Table of volume per atom and Fermi velocity for crystals that contain antimony

PBE calculations in ABINIT gave the volume per atom and Fermi velocity listed here for 7 crystals that contain antimony. Unlike the other columns, the mean atomic mass is taken from the formula.

\begin{tabular}{lrrrr}
\hline
crystal & structure & volume per atom (Å³) & mean atomic mass (u) & mean Fermi velocity (×10⁵ m/s) \\
\hline
AlGaSbN & P-6m2 & 20.984 & 58.12 & 2.96 \\
CaZrSb2 & R-3m & 28.285 & 93.71 & 5.82 \\
InSb & WC type & 27.741 & 118.29 & 10.56 \\
SnSb & WC type & 27.733 & 120.23 & 11.42 \\
SnSb & rock salt & 29.739 & 120.23 & 12.58 \\
AlSb & R-3m & 23.264 & 74.37 & 13.07 \\
GeSb & rock salt & 24.732 & 97.19 & 13.82 \\
\hline
\end{tabular}

The largest volume per atom belongs to SnSb (rock salt) at 29.739 Å³, the smallest volume per atom to AlGaSbN at 20.984 Å³. On the whole, the mean atomic mass is higher where the volume per atom is larger. CaZrSb2 goes against this: its volume per atom is larger than that of SnSb (WC type) (28.285 Å³ against 27.733 Å³), yet its mean atomic mass is lower (93.71 u against 120.23 u). The PBE densities are likely slightly too low, because PBE usually overestimates volumes a little.